Calculated Fermi velocity and density of states near the Fermi level of crystals of space group P4/mmm

This table collects 10 crystals of space group P4/mmm together with their Fermi velocity and density of states near the Fermi level. The values come from calculations with r2SCAN, run in Quantum ESPRESSO. A different method, PBE, was used earlier to relax the crystal structures. The mean atomic mass in the table is not a result of the calculations. It follows directly from the chemical formula.

| crystal | mean Fermi velocity (×10⁵ m/s) | mean atomic mass (u) | DOS within 0.2 eV of the Fermi level (states/eV per atom) |
|---|---|---|---|
| Nb2SiC | 6.08 | 56.48 | 0.5 |
| NbAl | 5.56 | 59.94 | 0.5 |
| VMoC2 | 5.60 | 42.73 | 0.5 |
| AlMo | 7.35 | 61.47 | 0.6 |
| CsRb | 5.01 | 109.19 | 0.9 |
| IrRu | 6.98 | 146.64 | 0.9 |
| RhRe | 5.22 | 144.56 | 0.9 |
| TaRu | 4.97 | 141.01 | 1.0 |
| NiPd | 3.02 | 82.56 | 1.4 |
| ZrTiN2 | 7.38 | 41.78 | 0.4 |

Of all the crystals in the table, ZrTiN2 has the highest Fermi velocity, 7.38 ×10⁵ m/s, and NiPd has the lowest, 3.02 ×10⁵ m/s. The density of states near the Fermi level and the Fermi velocity tend to move in opposite directions: where the density of states near the Fermi level is higher, the Fermi velocity is mostly lower. IrRu and NbAl go against this. With 0.9 states/eV per atom, IrRu has the higher density of states near the Fermi level (for NbAl it is 0.5 states/eV per atom), but the Fermi velocity of IrRu, 6.98 ×10⁵ m/s, is higher than that of NbAl, 5.56 ×10⁵ m/s.